Calculated density, volume per atom and effective hole mass of crystals that contain indium

The table below lists the density, volume per atom and effective hole mass of 10 crystals that contain indium. All values were calculated with PBE+D3(BJ) in VASP.

| crystal | density (g/cm³) | volume per atom (Å³) | hole mass (mₑ) |
|---|---|---|---|
| GaIn3Se4 (P2_1/m) | 5.4 | 28.20 | 0.13 |
| GaIn3Se3S (Pm) | 5.2 | 27.32 | 0.14 |
| GaIn3Se3S (P3m1) | 5.2 | 27.22 | 0.16 |
| Ga2In2Se3S (R3m) | 5.1 | 25.95 | 0.16 |
| Ga2In6Se5S3 (Pm) | 5.1 | 27.08 | 0.19 |
| Ga3In5Se5S3 (Pm) | 5.0 | 26.40 | 0.20 |
| Al2GaIn3Se4S2 (Cm) | 4.6 | 25.69 | 0.31 |
| AlGaIn4Se3S3 (Cm) | 5.2 | 23.65 | 0.43 |
| GaInS3 (R3c) | 4.7 | 20.04 | 0.64 |
| Sc3InSe3S3 (R3m) | 4.3 | 22.51 | 0.64 |

Crystals with a higher density mostly have a smaller effective hole mass, though this is a tendency and not a strict rule. AlGaIn4Se3S3 and Ga2In2Se3S go against this trend. AlGaIn4Se3S3 has the higher density of the two (5.2 g/cm³ against 5.1 g/cm³), yet its effective hole mass (0.43 mₑ) is larger than that of Ga2In2Se3S (0.16 mₑ). Looking at the density column, the largest value is 5.4 g/cm³ for GaIn3Se4 and the smallest is 4.3 g/cm³ for Sc3InSe3S3.